# Density, lattice parameter a and minimum direct gap computed for crystals of space group R3m that contain arsenic

Here are 10 crystals of space group R3m that contain arsenic with their density, lattice parameter a and minimum direct gap. The values were calculated with vdW-DF-C09, using SIESTA. Only the mean atomic mass is not a calculated value here. It is taken from the formula of each crystal.

| crystal | density (g/cm³) | a (Å) | mean atomic mass (u) | minimum direct gap (eV) |
|---|---|---|---|---|
| Al5As2P3 | 2.87 | 3.9530 | 38 | 2.17 |
| Al7As3P4 | 2.91 | 3.9590 | 38 | 2.05 |
| GaAlAs2 | 4.40 | 4.0390 | 62 | 0.82 |
| Ga5As2P3 | 4.52 | 3.9448 | 59 | 0.87 |
| Ga7As3P4 | 4.55 | 3.9501 | 60 | 0.87 |
| Ga2In2AsP3 | 4.63 | 4.0804 | 67 | 0.37 |
| GaBAs2 | 5.19 | 3.7125 | 58 | 0.44 |
| Zn2AsI | 5.29 | 4.1657 | 83 | 0.50 |
| Ge2As2Te4S | 5.76 | 4.0516 | 93 | 0.52 |
| SbAsTe2Se | 6.19 | 4.1209 | 106 | 0.25 |

- Zn2AsI has the largest lattice parameter a in the table, at 4.1657 Å. The smallest lattice parameter a belongs to GaBAs2, at 3.7125 Å.
- As a rough guide, the crystals whose mean atomic mass is higher are mostly also the ones whose lattice parameter a is larger.
- The tendency does not hold for Ga5As2P3 and Al7As3P4. Although Ga5As2P3 has a higher mean atomic mass (59 u against 38 u), its lattice parameter a (3.9448 Å) is smaller than that of Al7As3P4 (3.9590 Å).